The formation energy and density of states near the Fermi level reported here for 12 crystals that contain nickel are calculated values. They were obtained with CP2K, using PBEsol. Unlike the other columns, the mean atomic mass is not obtained from the calculations but from the formula of each crystal.

| crystal | mean atomic mass (u) | formation energy (eV/atom) | DOS within 0.2 eV of the Fermi level (states/eV per atom) |
|---|---|---|---|
| In2NiH4 (I4/mmm) | 41.77 | 0.133 | 0.17 |
| NiSi2 (I4/mmm) | 38.29 | -0.035 | 0.55 |
| Ni3Sn2Sb2 (C2/m) | 93.86 | -0.116 | 0.45 |
| TiNi3Ru3W (Pmm2) | 88.87 | -0.216 | 0.92 |
| AlNiCu (Imm2) | 49.74 | -0.340 | 0.47 |
| CoNi3SiGe (P3m1) | 55.95 | -0.362 | 0.59 |
| TiNi (P2_1/m) | 53.28 | -0.438 | 0.72 |
| Al2NiCu (Heusler) | 44.05 | -0.444 | 0.23 |
| NiPd2IrSi2 (P3m1) | 86.65 | -0.494 | 0.37 |
| TiNi2Ge (Pmmn) | 59.47 | -0.532 | 0.52 |
| TiNiSi2 (P4/mmm) | 40.68 | -0.571 | 0.47 |
| Ni3PtSi4 (Pm) | 60.44 | -0.599 | 0.27 |

Within this set, the densities of states near the Fermi level and mean atomic masses show no evident correlation. The highest density of states near the Fermi level in the table is found for TiNi3Ru3W, at 0.92 states/eV per atom, and the lowest for In2NiH4, at 0.17 states/eV per atom.